The table lists the volume per atom and density of 11 crystals that contain sulfur, which we calculate with r2SCAN+rVV10 in the unnamed code. Only the mean atomic mass derives from the formula itself, not from the calculations.

```
crystal,structure,mean atomic mass (u),volume per atom (Å³),density (g/cm³)
Li12Ga4SO11,Amm2,20.4,10.6,3.19
CaTi2PbSO5,Amm2,45.5,14.6,5.19
Zn6Se5S,C2/m,68.3,18.1,6.26
AlAgS2,P3m1,49.7,18.1,4.56
Cu2GeTeS2,Imm2,65.2,20.6,5.27
PtMoSeS3,Pm,77.7,20.6,6.27
BaSrNi2S6,P-6m2,53.5,20.6,4.31
Mo2S3O3,Cmm2,42.0,21.9,3.19
ScInSiS,P3m1,55.0,24.4,3.74
SnPb2SeS2,I4mm,112.7,26.6,7.04
GeBi2Te2S2,I-4m2,115.7,29.4,6.53
```

Averaged over the 3 crystals that contain selenium, the density is 6.52 g/cm³, compared with 4.50 g/cm³ for the rest. Crystals with a higher mean atomic mass tend to have a higher density as well, although the trend is not strict. ScInSiS departs from this trend: its mean atomic mass is higher than that of CaTi2PbSO5 (55.0 u against 45.5 u), yet its density is lower (3.74 g/cm³ against 5.19 g/cm³). Compared with CaTi2PbSO5, ScInSiS has heavier atoms but also more room per atom (24.4 Å³ against 14.6 Å³). Because density is the mean atomic mass divided by the volume per atom, the larger volume makes ScInSiS the less dense of the two.